### Calculated maximum zone-centre phonon frequency without LO shift, minimum direct gap and formation energy for crystals of space group Amm2

Using VASP with LDA, we computed the maximum zone-centre phonon frequency without LO shift, minimum direct gap and formation energy of 20 crystals of space group Amm2. The table gives the values.

| crystal | max. phonon at Γ, no LO shift (cm⁻¹) | minimum direct gap (eV) | formation energy (eV/atom) |
|---|---|---|---|
| BaCaHf2O6 | 821.69 | 3.9 | -3.750 |
| SrCaHf2O6 | 839.31 | 4.1 | -3.728 |
| Ba2HfTiO6 | 728.85 | 2.9 | -3.656 |
| Ba2ZrTiO6 | 722.98 | 2.9 | -3.604 |
| BaHf2PbO6 | 770.29 | 3.9 | -3.371 |
| SrHf2PbO6 | 800.25 | 3.7 | -3.350 |
| SrHf2SnO6 | 801.36 | 3.4 | -3.327 |
| CaHf2SnO6 | 821.17 | 3.2 | -3.289 |
| Ba2TiSnO6 | 698.93 | 2.7 | -3.065 |
| Hf2SnPbO6 | 774.33 | 2.4 | -2.904 |
| Ba2TiPbO6 | 698.04 | 1.4 | -2.772 |
| Mg2HfPbO6 | 884.24 | 1.2 | -2.346 |
| SnPbO3 | 675.35 | 2.6 | -1.735 |
| GeSnO3 | 727.38 | 2.8 | -1.580 |
| SnSiO3 | 725.97 | 2.4 | -1.554 |
| Cs2Nb2I3Br3 | 293.64 | 0.8 | -1.303 |
| Mg4TeSe2S | 324.71 | 1.6 | -1.175 |
| Zn4TeSe2S | 293.57 | 0.6 | -0.610 |
| Al4AsP3 | 431.35 | 1.3 | -0.565 |
| Ga4AsP3 | 363.27 | 1.3 | -0.386 |

There was a general trend in the table for the minimum direct gap to be smaller when the formation energy was higher. The trend did not hold for Mg4TeSe2S and Mg2HfPbO6: Mg4TeSe2S had the higher formation energy (-1.175 eV/atom, against -2.346 eV/atom for Mg2HfPbO6), but its minimum direct gap, 1.6 eV, was larger than that of Mg2HfPbO6, 1.2 eV.

The minimum direct gap ranged from 0.6 eV for Zn4TeSe2S to 4.1 eV for SrCaHf2O6. For the 15 crystals that contain oxygen, the mean minimum direct gap came to 2.9 eV, compared with 1.1 eV for the others.